Calculated maximum zone-centre phonon frequency without LO shift and volume per atom of crystals that contain oxygen

This table presents the maximum zone-centre phonon frequency without LO shift and volume per atom of 14 crystals that contain oxygen. The values were computed with PET-OMat-S using UPET.

| crystal | structure | max. phonon at Γ, no LO shift (cm⁻¹) | volume per atom (Å³) |
|---|---|---|---|
| LiCuPO4 | R-3 | 1146.55 | 11.479 |
| NiMoO4 | Cmcm | 878.66 | 13.219 |
| Sr2MgWO6 | I4/m | 810.98 | 12.889 |
| Na6WGeO8 | P2 | 749.91 | 12.371 |
| TiCrO4 | Cmmm | 742.75 | 10.365 |
| Ca2TiMoO6 | P4/mmm | 700.67 | 12.366 |
| La2AlBiO6 | I4/m | 691.05 | 13.942 |
| Ba2NbAlO6 | P4/mmm | 671.69 | 13.330 |
| CoCuGe2O6 | R3 | 637.08 | 10.215 |
| MgNiO2 | C2/m | 574.44 | 9.515 |
| HfO2 | fluorite | 569.24 | 10.868 |
| Mg3ZnO4 | Cmmm | 546.34 | 9.782 |
| PrAlSO2 | P4/mmm | 508.93 | 14.105 |
| KNbO3 | cubic perovskite | 461.96 | 13.341 |

Within this set, the volume per atom does not follow the maximum zone-centre phonon frequency without LO shift in any recognizable way. Among the crystals in the table, LiCuPO4 has the highest maximum zone-centre phonon frequency without LO shift, at 1146.55 cm⁻¹, while KNbO3 has the lowest, at 461.96 cm⁻¹.